Point defects in crystals that contain hydrogen and their calculated outward shift of the neighbours, defect formation energy and maximum shift of a host atom

Calculations with UPET at the PET-OMAD-S level yielded the outward shift of the neighbours, defect formation energy and maximum shift of a host atom reported below for 8 point defects in crystals that contain hydrogen.

```
crystal   crystal structure                               defect  mean outward shift of neighbours (Å)  defect formation energy (eV)  max. shift of a host atom (Å)
BaCdSnH2               P3m1  Sn-on-Cd antisite, cell of 40 atoms                                −0.289                          0.39                          0.289
ScNbH2                 Pmmm         Nb vacancy, cell of 31 atoms                                −0.116                          2.07                          0.224
ZrH                P4_2/mmc         Zr vacancy, cell of 31 atoms                                −0.103                          2.42                          0.186
ZrTiH2                 Pmmm         Ti vacancy, cell of 31 atoms                                −0.076                          2.07                          0.161
V2H                I4_1/amd          V vacancy, cell of 23 atoms                                −0.060                          2.02                          0.204
HfH2                 I4/mmm          H vacancy, cell of 47 atoms                                −0.031                          0.86                          0.054
Na2H              CdI2 type          H vacancy, cell of 26 atoms                                 0.078                          0.43                          0.079
LuH2               fluorite         Lu vacancy, cell of 23 atoms                                 0.144                          1.09                          0.144
```

Across the table, the maximum shift of a host atom generally runs opposite to the outward shift of the neighbours: where the outward shift of the neighbours is larger, the maximum shift of a host atom is usually smaller. Not all pairs follow the trend. For the Lu vacancy in LuH2, the outward shift of the neighbours is larger than for the H vacancy in HfH2 (0.144 Å against −0.031 Å), while the maximum shift of a host atom of the Lu vacancy in LuH2 (0.144 Å) is larger than that of the H vacancy in HfH2 (0.054 Å). The defects considered here are neutral, with energies given for atoms exchanged with the pure elements.